## Results for crystals of space group P-43m that contain selenium: elastic constant C44, density and lattice parameter a

Below are the calculated elastic constant C44, density and lattice parameter a of 6 crystals of space group P-43m that contain selenium. The calculations used r2SCAN as implemented in GPAW.

| crystal | C44 (GPa) | density (g/cm³) | a (Å) |
|---|---|---|---|
| Zn4SeS3 | 48.7 | 4.5 | 5.4434 |
| Zn4TeSe3 | 39.8 | 5.4 | 5.7672 |
| Mg4Se3S | 27.2 | 3.0 | 5.8757 |
| ZnCd3Se4 | 26.1 | 5.5 | 6.0090 |
| Hg4SeS3 | 20.0 | 7.5 | 6.0102 |
| Hg4TeSe3 | 19.7 | 7.8 | 6.2981 |

Sorted by lattice parameter a, the crystals fall in exactly the reverse order of their sorting by elastic constant C44, without exception. Averaged over the 3 crystals that contain zinc, the elastic constant C44 is 38.2 GPa, while the remaining crystals average 22.3 GPa. The highest elastic constant C44 in the table belongs to Zn4SeS3 (48.7 GPa), the lowest to Hg4TeSe3 (19.7 GPa).